**Maximum atomic spin moment, outward shift of the neighbours and maximum shift of a host atom for a set of point defects in crystals that contain gallium**

The table lists the maximum atomic spin moment, outward shift of the neighbours and maximum shift of a host atom of 8 point defects in crystals that contain gallium, calculated with PBEsol in the unnamed plane-wave code.

| crystal | crystal structure | defect | max. spin moment of an atom (μB) | mean outward shift of neighbours (Å) | max. shift of a host atom (Å) |
|---|---|---|---|---|---|
| Ga2InN3 | Cm | Ga vacancy (site 1 of 4), cell of 23 atoms | 0.542 | 0.21 | 0.2 |
| Sc2GaInO6 | R3 | Sc vacancy (site 2 of 2), cell of 39 atoms | 0.441 | 0.20 | 0.4 |
| GaIn5SbAs5 | P3m1 | Ga vacancy, cell of 47 atoms | 0.069 | −0.15 | 0.7 |
| GaFe3Co4 | P4/mmm | Ga-on-Co antisite, cell of 32 atoms | 2.766 | 0.03 | 0.1 |
| Al2GaN3 | P3m1 | Al vacancy (site 1 of 4), cell of 47 atoms | 0.476 | 0.22 | 0.2 |
| ScAl3Ga2N6 | Cm | N vacancy (site 3 of 6), cell of 35 atoms | 0.124 | −0.03 | 0.2 |
| GaAlN2 | P3m1 | Ga-on-N antisite (next to 3 Al and 1 Ga), cell of 36 atoms | 0.234 | 0.33 | 0.3 |
| Ga3In3SbAs5 | P3m1 | Ga vacancy (site 1 of 3), cell of 35 atoms | 0.116 | −0.18 | 0.4 |

The maximum shift of a host atom ranges from 0.1 Å for the Ga-on-Co antisite in GaFe3Co4 to 0.7 Å for the Ga vacancy in GaIn5SbAs5. The data show a general trend of maximum shift of a host atom falling with increasing maximum atomic spin moment. Compared with the N vacancy in ScAl3Ga2N6, the Sc vacancy in Sc2GaInO6 has a larger maximum atomic spin moment (0.441 μB against 0.124 μB), while its maximum shift of a host atom is larger (0.4 Å against 0.2 Å). Mean maximum shift of a host atom: 0.4 Å for the 4 crystals that contain indium, 0.2 Å for the rest.